### Outward shift of the neighbours and density of states near the Fermi level, computed for point defects in crystals that contain calcium

Calculations with r2SCAN in VASP 6.6.1 gave the outward shift of the neighbours and density of states near the Fermi level of 10 point defects in crystals that contain calcium shown in the table.

```
crystal     crystal structure                                                       defect  mean outward shift of neighbours (Å)  DOS within 0.4 eV of the Fermi level (states/eV per atom)
CaPdPb                  P-62m  Ca-on-Pd antisite (next to 6 Ca and 3 Pb), cell of 27 atoms                                  0.18                                                        0.4
Ca6SiBiN2               Fm-3m                                 Ca vacancy, cell of 39 atoms                                  0.15                                                        0.6
Ca3LaSi8                P-4m2                   Ca vacancy (site 2 of 2), cell of 23 atoms                                 -0.04                                                        0.3
CaCo2P2                I4/mmm                                 Ca vacancy, cell of 24 atoms                                  0.00                                                        0.5
CaAl2             cubic Laves                          Al-on-Ca antisite, cell of 24 atoms                                 -0.02                                                        0.5
CaLaCd2               Heusler                          Ca-on-La antisite, cell of 32 atoms                                 -0.02                                                        0.6
CaCd3              Cu3Au type                                 Cd vacancy, cell of 31 atoms                                  0.08                                                        0.5
CaLi2ZrAs4               P4mm                                 Zr vacancy, cell of 31 atoms                                  0.03                                                        0.4
CaScPt4                 F-43m                          Pt-on-Sc antisite, cell of 24 atoms                                 -0.02                                                        0.6
CaPd2As2               I4/mmm                          As-on-Pd antisite, cell of 25 atoms                                  0.28                                                        0.3
```

Across the listed crystals, outward shift of the neighbours and density of states near the Fermi level vary without a clear connection. Among the crystals listed, outward shift of the neighbours is largest for the As-on-Pd antisite in CaPd2As2 and smallest for the Ca vacancy in Ca3LaSi8, with 0.28 Å and -0.04 Å respectively.